### Crystals of space group P4/nmm that contain arsenic: calculated lattice parameter c, elastic constant C33, elastic constant C12 and volume per atom

This table collects the lattice parameter c, elastic constant C33, elastic constant C12 and volume per atom of 6 crystals of space group P4/nmm that contain arsenic. Each value was calculated in the unnamed code with PBEsol.

| crystal | c (Å) | C33 (GPa) | C12 (GPa) | volume per atom (Å³) |
|---|---|---|---|---|
| WSiAs | 7.645 | 313.0 | 163 | 15.194 |
| MoSiAs | 7.653 | 309.4 | 154 | 15.079 |
| ThAs2 | 8.409 | 132.2 | 84 | 23.297 |
| LiMgAs | 6.695 | 99.9 | 27 | 17.201 |
| NaMgAs | 7.120 | 65.7 | 6 | 22.748 |
| LaMnAs | 7.479 | 46.3 | 54 | 19.910 |

The highest elastic constant C12 in the table belongs to WSiAs (163 GPa), the lowest to NaMgAs (6 GPa). In general, a higher elastic constant C12 goes with a higher elastic constant C33, although the trend is not strict. One counterexample is LaMnAs, whose elastic constant C12 of 54 GPa is higher than that of LiMgAs (27 GPa). Its elastic constant C33 of 46.3 GPa is nevertheless lower than the 99.9 GPa found for LiMgAs.